The formation energy and volume per atom of 10 crystals that contain magnesium were calculated with revPBE+D3(BJ), using VASP, and are collected in the table. The mean atomic mass column is obtained from the formula, not from the calculations.

```
crystal	structure	formation energy (eV/atom)	mean atomic mass (u)	volume per atom (Å³)
MgInAgSn	F-43m	0.007	91.43	21.878
MgZnAgSn	F-43m	-0.012	79.07	18.816
MgZnO2	P3m1	-2.014	30.42	11.972
MgZnO2	R-3m	-2.060	30.42	9.557
MgCdAgSn	F-43m	-0.004	90.82	20.680
MgZn5O6	P3m1	-1.565	37.27	12.104
SrMg2F6	P-3m1	-3.478	27.80	12.387
MgAgHgSn	F-43m	-0.046	112.87	20.775
MgZnO2	Pmn2_1	-2.011	30.42	11.980
MgAgAuSn	F-43m	-0.259	111.96	18.570
```

There is a general tendency for the formation energy to increase with the volume per atom. Compare SrMg2F6 with MgZnO2 (P3m1): the volume per atom is 12.387 Å³ and 11.972 Å³ respectively, so SrMg2F6 has the larger volume per atom, yet its formation energy is lower (-3.478 eV/atom against -2.014 eV/atom).

Bear in mind that some of these crystals exist only on paper, and calculations like these cannot tell whether all of them can be made.